This entry covers 9 crystals of the CsCl type. Their density of states near the Fermi level and Fermi velocity were calculated with PBEsol, using Elk 10.4.9. The mean atomic mass is given for reference. It follows from the formula alone.

```
crystal  DOS within 0.2 eV of the Fermi level (states/eV per atom)  mean atomic mass (u)  mean Fermi velocity (×10⁵ m/s)
YRh                                                            0.5                 95.91                            4.88
MgMo                                                           1.5                 60.13                            3.79
BaZn                                                           0.8                101.36                            6.30
ZnCu                                                           0.2                 64.46                           12.79
InPd                                                           0.3                110.62                           10.04
ZnPd                                                           0.4                 85.90                            6.60
BePd                                                           0.4                 57.72                            5.68
LaTl                                                           0.9                171.64                            2.76
AlCu                                                           0.3                 45.26                            8.51
```

Of all entries, MgMo shows the highest density of states near the Fermi level (1.5 states/eV per atom). The lowest density of states near the Fermi level belongs to ZnCu (0.2 states/eV per atom). The Fermi velocity tends to fall as the density of states near the Fermi level rises. Some crystals do not follow this. Compare MgMo with LaTl. The density of states near the Fermi level of MgMo is higher, at 1.5 states/eV per atom versus 0.9 states/eV per atom. Its Fermi velocity, at 3.79 ×10⁵ m/s versus 2.76 ×10⁵ m/s, is higher all the same.